Calculations with MACE 0.3.16 at the MACE-MPA-0 level supply the volume per atom, elastic constant C44, Young's modulus and elastic constant C13 of the 9 crystals of space group P3m1 that contain sulfur assembled in the table.

| crystal | volume per atom (Å³) | C44 (GPa) | Young's modulus (GPa) | C13 (GPa) |
|---|---|---|---|---|
| Cd4Hg2Te5S | 35.3 | 10 | 32.8 | 20.9 |
| Hg6TeSe3S2 | 30.8 | 11 | 35.6 | 27.3 |
| Cd2Hg2SeS3 | 27.7 | 12 | 36.8 | 32.2 |
| CdHgSeS | 28.6 | 12 | 37.3 | 30.0 |
| Cd3HgSeS3 | 27.5 | 12 | 39.1 | 32.1 |
| BeCd5Se3S3 | 26.0 | 12 | 40.7 | 33.3 |
| Mg2SeS | 25.2 | 17 | 45.3 | 33.5 |
| Cu4SeS3 | 18.8 | 17 | 53.7 | 51.7 |
| Zn5HgSe3S3 | 23.1 | 22 | 67.3 | 34.5 |

Taken together, the entries show the volume per atom falling as the elastic constant C13 grows in most cases, so that a higher elastic constant C13 mostly goes with a smaller volume per atom. One pair that goes against it is Cd2Hg2SeS3 and Cd3HgSeS3. Although Cd2Hg2SeS3 has the higher elastic constant C13, 32.2 GPa compared with 32.1 GPa, its volume per atom of 27.7 Å³ is larger than the 27.5 Å³ of Cd3HgSeS3. Cd4Hg2Te5S has the lowest elastic constant C13 in the table, 20.9 GPa, whereas that of Cu4SeS3, 51.7 GPa, is the highest. Whether all of these crystals can be made is not something calculations of this kind can settle, and some of them exist only on paper.